### Calculated distance to the site's neighbours, change in volume per atom and substitution energy of zinc-doped crystals that contain nitrogen

For 15 zinc-doped crystals that contain nitrogen, the distance to the site's neighbours, change in volume per atom and substitution energy were calculated with PBEsol using the unnamed code, and the results are collected in the following table.

| crystal | crystal structure | defect | mean distance to neighbours (Å) | change in volume (%) | substitution energy (eV) |
|---|---|---|---|---|---|
| Sc3Ga2InN6 | Cm | Zn-doped, cell of 24 atoms | 2.216 | 0.49 | 1.74 |
| NbN | NiAs type | Zn-doped, cell of 36 atoms | 2.237 | -0.17 | 3.41 |
| Ga6P5N | Cm | Zn-doped, cell of 36 atoms | 2.112 | -0.33 | 0.61 |
| MoN | P6_3mc | Zn-doped, cell of 48 atoms | 2.162 | -0.06 | 1.96 |
| Al3InN4 | P3m1 | Zn-doped, cell of 32 atoms | 2.011 | 0.82 | 4.14 |
| Sc5InSbN5 | P3m1 | Zn-doped, cell of 36 atoms | 2.068 | -0.34 | 4.10 |
| AlGaIn2N4 | P2_1 | Zn-doped, cell of 32 atoms | 2.044 | 0.28 | 2.34 |
| MgGa2GeN4 | I-4 | Zn-doped, cell of 40 atoms | 1.997 | 0.26 | 2.44 |
| Sc4Al2GaInN8 | P2/m | Zn-doped, cell of 32 atoms | 2.222 | 0.98 | 3.46 |
| CdCN2 | R-3m | Zn-doped, cell of 32 atoms | 2.208 | -2.56 | -0.18 |
| Si3N4 | P31c | Zn-doped, cell of 28 atoms | 1.914 | 2.47 | 6.45 |
| Sc2Al2InN5 | R3m | Zn-doped, cell of 40 atoms | 2.258 | -1.13 | 0.56 |
| WN | WC type | Zn-doped, cell of 36 atoms | 2.236 | -0.13 | -0.50 |
| Sc3InN | Pm-3m | Zn-doped, cell of 35 atoms | 3.083 | -0.64 | 0.74 |
| Al2GaInN4 | P-42m | Zn-doped, +1% biaxial strain in the (001) plane, cell of 32 atoms | 2.043 | 0.54 | 2.42 |

In most cases, a crystal with a larger change in volume per atom also has a higher substitution energy. An exception to the tendency is found in Zn-doped Sc3Ga2InN6 and Zn-doped Sc5InSbN5, where the change in volume per atom is larger for Zn-doped Sc3Ga2InN6 (0.49 % versus -0.34 %) while the substitution energy of Zn-doped Sc3Ga2InN6 is lower (1.74 eV versus 4.10 eV). Of all the entries, Zn-doped Si3N4 reaches the highest substitution energy and Zn-doped WN the lowest substitution energy, at 6.45 eV and -0.50 eV respectively. Only neutral defects are treated. For their energies, atoms are exchanged with the pure elements.